# A comparison of work function, surface energy and density of states near the Fermi level across films that contain zirconium

The work function, surface energy and density of states near the Fermi level shown below were computed for 12 films that contain zirconium using PBEsol in GPAW.

| crystal | crystal structure | film | work function (eV) | surface energy (J/m²) | DOS within 0.2 eV of the Fermi level (states/eV per atom) |
|---|---|---|---|---|---|
| Zr2HfCN2(010) | Imm2 | 6.9 Å | 2.6 | 1.718 | 0.3 |
| ZrTi2N3(110) | I4/mmm | 6.5 Å | 2.7 | 1.435 | 0.4 |
| ZrN(110) | rock salt | 9.6 Å | 2.8 | 2.849 | 0.3 |
| Zr2CN(100) | P4/nmm | 9.8 Å | 3.0 | 3.285 | 0.4 |
| ZrPtSi2(010) | Pmc2_1 | 6.9 Å | 3.1 | 2.506 | 0.7 |
| Zr2Au(101) | I4/mmm | 9.4 Å | 3.3 | 1.983 | 0.9 |
| ZrTi2(10-10) | P6/mmm | 16.1 Å | 3.6 | 2.234 | 1.4 |
| Zr2Ni(101) | I4/mcm | 4.0 Å | 3.6 | 1.933 | 1.2 |
| Zr2Hf2CN3(11-20) | P-3m1 | 6.3 Å | 3.7 | 3.010 | 0.7 |
| Zr2AlN(10-10) | P6_3/mmc | 14.0 Å | 3.8 | 2.419 | 0.6 |
| ZrTaN2(10-10) | P-3m1 | 5.2 Å | 4.0 | 1.891 | 0.7 |
| ZrNi4As2(001) | P4_2/mnm | 3.7 Å | 4.6 | 1.739 | 1.0 |

Among these crystals, Zr2CN(100) has the highest surface energy, at 3.285 J/m², while ZrTi2N3(110) has the lowest, at 1.435 J/m². Within this table, the surface energy and the density of states near the Fermi level show no clear relation to each other. The mean surface energy is 2.671 J/m² among the 3 crystals that contain carbon and 2.110 J/m² among the remaining ones.